## Point defects in crystals that contain nitrogen: change in volume per atom, maximum gap near the Fermi level and distance to the site's neighbours

The values of change in volume per atom, maximum gap near the Fermi level and distance to the site's neighbours in the table come from PBEsol calculations in VASP on 6 point defects in crystals that contain nitrogen.

```
crystal     crystal structure                                                              defect  change in volume (%)  max. gap near the Fermi level (eV)  mean distance to neighbours (Å)
AlBN2                    P3m1  Si-doped, −1% biaxial strain in the (0001) plane, cell of 36 atoms                  1.24                               2.858                           1.8255
Al2GaIn5N8                 Cm                                                              10% Ge                 -1.28                               0.529                           1.9337
Sc2InN3                 P-3m1                                          Mg-doped, cell of 36 atoms                 -0.95                               0.839                           2.2823
LiZnN            half-Heusler                                          Cd-doped, cell of 48 atoms                  4.23                               0.280                           2.2864
Ge3N4                   I-43d                                          Se-doped, cell of 28 atoms                  6.45                               0.779                           2.3378
Ga4InN5                   I-4                                          Se-doped, cell of 30 atoms                  6.03                               0.859                           2.3788
```

Where the distance to the site's neighbours is larger, the change in volume per atom is usually larger too. One exception involves Al2GaIn5N8 with 10% Ge and Si-doped AlBN2. The distance to the site's neighbours of Al2GaIn5N8 with 10% Ge is larger (1.9337 Å against 1.8255 Å), but its change in volume per atom is smaller (-1.28 % against 1.24 %). The distance to the site's neighbours reaches its maximum for Se-doped Ga4InN5 (2.3788 Å) and its minimum for Si-doped AlBN2 (1.8255 Å). The distance to the site's neighbours barely separates Mg-doped Sc2InN3 (2.2823 Å) from Cd-doped LiZnN (2.2864 Å), yet their change in volume per atom differs clearly, at -0.95 % and 4.23 %.